The table below lists the ionisation energy, surface energy, minimum direct gap and mean nearest-neighbour distance of 10 films with (010) faces, which I calculated with HSE06 in the unnamed plane-wave code.

| crystal | crystal structure | film | ionisation energy (eV) | surface energy (J/m²) | minimum direct gap (eV) | mean nearest-neighbour distance (Å) |
|---|---|---|---|---|---|---|
| MgSn2Pb2Se5(010) | Imm2 | 12.0 Å | 4.49 | 0.1 | 1.36 | 2.7462 |
| Sr2ZnBiP(010) | P2_1/m | 4.5 Å | 4.33 | 0.7 | 1.66 | 2.5605 |
| Ag2SiTe3(010) | Cmc2_1 | 7.6 Å | 5.67 | 0.2 | 1.86 | 2.5558 |
| YS2(010) | C2/m | 6.4 Å | 5.20 | 0.7 | 2.63 | 2.4728 |
| Ag2GeTeS2(010) | Imm2 | 11.9 Å | 5.53 | 0.2 | 1.11 | 2.3703 |
| SrS3(010) | Aea2 | 8.1 Å | 5.64 | 0.2 | 2.56 | 2.2894 |
| BaMgF4(010) | Cmc2_1 | 7.3 Å | 9.63 | 0.3 | 8.58 | 2.0748 |
| SrZnO2(010) | Pnma | 5.0 Å | 4.83 | 1.5 | 2.50 | 1.9977 |
| SrW2O6(010) | C2/m | 8.8 Å | 6.65 | 0.9 | 3.01 | 1.9084 |
| NbGaO4(010) | P2/c | 16.7 Å | 8.44 | 1.1 | 4.51 | 1.8899 |

The minimum direct gap ranges from 1.11 eV for Ag2GeTeS2(010) to 8.58 eV for BaMgF4(010). In general, a larger minimum direct gap goes with a higher ionisation energy in this set, with some exceptions. An example against the trend: YS2(010) has a larger minimum direct gap than Ag2SiTe3(010), 2.63 eV compared with 1.86 eV, and still a lower ionisation energy, 5.20 eV compared with 5.67 eV.